We start with 17 crystals that contain lithium. Their basal-plane product of resistivity and mean free path and mean nearest-neighbour distance were calculated with r2SCAN in the unnamed plane-wave code, and the table shows the results. Unlike the other columns, the mean atomic mass needs no calculation of this kind, since it is fixed by the formula.

```
crystal  structure  basal-plane product of resistivity and mean free path (×10⁻¹⁶ Ω m²)  mean nearest-neighbour distance (Å)  mean atomic mass (u)
LiCd2P2     I4/mmm                                                                 64.7                                2.703                    59
LiO       P4_2/mmc                                                                 55.9                                1.899                    11
LiMg2P2     I4/mmm                                                                 26.8                                2.712                    23
LiCu2P2     I4/mmm                                                                 17.6                                2.373                    39
LiHf2       I4/mmm                                                                 17.3                                3.028                   121
LiZnGe      P6_3mc                                                                 15.7                                2.582                    48
Na2Li       I4/mcm                                                                 15.0                                3.293                    18
Li3Ga2        R-3m                                                                 14.7                                2.652                    32
Li2F     CdI2 type                                                                 13.9                                2.015                    11
Li2YB2C     I4/mmm                                                                 13.6                                1.939                    23
LiAuGe    P6_3/mmc                                                                 13.3                                2.682                    92
LiTiS2       P-3m1                                                                 10.5                                2.493                    30
LiMg        P4/mmm                                                                  9.9                                2.971                    16
LiLaSi3       I4mm                                                                  9.4                                2.630                    46
LiPd       WC type                                                                  9.3                                2.611                    57
LiCu2       P6/mmm                                                                  9.2                                2.423                    45
SrLiO2      P4/mmm                                                                  7.4                                2.120                    32
```

In this table the basal-plane product of resistivity and mean free path and the mean nearest-neighbour distance show no clear relation to each other. The 3 crystals that contain phosphorus have a mean basal-plane product of resistivity and mean free path of 36.4 ×10⁻¹⁶ Ω m², while the rest average 15.4 ×10⁻¹⁶ Ω m². Compare LiCu2P2 and LiHf2. Their basal-plane product of resistivity and mean free path is very similar, 17.6 ×10⁻¹⁶ Ω m² against 17.3 ×10⁻¹⁶ Ω m², while the mean nearest-neighbour distance is 2.373 Å for LiCu2P2 and 3.028 Å for LiHf2. The basal-plane product of resistivity and mean free path ranges from 7.4 ×10⁻¹⁶ Ω m² for SrLiO2 up to 64.7 ×10⁻¹⁶ Ω m² for LiCd2P2.